**Point defects in crystals that contain carbon: calculated change in volume per atom and distance to the site's neighbours**

This screening covered 20 point defects in crystals that contain carbon. Their change in volume per atom and distance to the site's neighbours were computed with PBEsol in GPAW and are collected in the table.

\begin{tabular}{lrrrr}
\hline
crystal & crystal structure & defect & change in volume (\%) & mean distance to neighbours (Å) \\
\hline
Si2GeC & Pmn2\_1 & 12.5\% In & 5.307 & 2.2175 \\
Ta3Al2Mo3C4 & P3m1 & 16.7\% Nb & 0.715 & 2.1740 \\
Ge3C2S2 & P3 & Sb-doped, cell of 28 atoms & 2.133 & 2.5512 \\
WSiC2 & P3m1 & 25\% In & 3.659 & 2.1838 \\
Al2CS & P3m1 & Si-doped, cell of 36 atoms & -0.465 & 1.7926 \\
Si3SnC4 & P3m1 & 25\% N & -0.970 & 1.9030 \\
TaNbC & P2/m & 12.5\% Cl, +1\% biaxial strain in the (001) plane & 1.744 & 2.3606 \\
SnC & zinc blende & Bi-doped, cell of 32 atoms & 1.617 & 2.3117 \\
C & diamond & N-doped, cell of 54 atoms & 0.282 & 1.5813 \\
HfC & I4/mmm & S-doped, +0.5\% biaxial strain in the (001) plane, cell of 32 atoms & 1.050 & 2.4422 \\
TiC & rock salt & N-doped, cell of 32 atoms & -0.403 & 2.1439 \\
Si8Ge3C5 & P-4 & N-doped, cell of 32 atoms & -0.343 & 2.0440 \\
GeB12C2 & Cm & Zn-doped, cell of 30 atoms & 3.417 & 2.1635 \\
SiC & wurtzite & N-doped, cell of 36 atoms & -0.375 & 1.9117 \\
Si3Ge7C6 & Cm & 16.7\% P & 7.428 & 2.4183 \\
Si4SnC5 & P3m1 & N-doped, cell of 40 atoms & -0.225 & 1.9516 \\
BaCO3 & C2/m & 25\% B & 1.267 & 1.3662 \\
Hf6C5 & C2/m & P-doped, cell of 33 atoms & 2.413 & 2.4423 \\
Si4GeC3 & P-43m & 25\% P & -2.010 & 1.9780 \\
MoC & NiAs type & Sb-doped, cell of 36 atoms & 1.432 & 2.2859 \\
\hline
\end{tabular}

Sorting the table by distance to the site's neighbours shows the change in volume per atom mostly increasing along with it. The trend has exceptions. S-doped HfC has a larger distance to the site's neighbours than Zn-doped GeB12C2 (2.4422 Å against 2.1635 Å), yet its change in volume per atom, 1.050 %, is smaller than that of Zn-doped GeB12C2, 3.417 %. Si4GeC3 with 25% P and Si3Ge7C6 with 16.7% P mark the lower and upper limits of the change in volume per atom, with −2.010 % and 7.428 % respectively. N-doped TiC and Zn-doped GeB12C2 have nearly the same distance to the site's neighbours (2.1439 Å and 2.1635 Å), but their change in volume per atom differs clearly: −0.403 % against 3.417 %.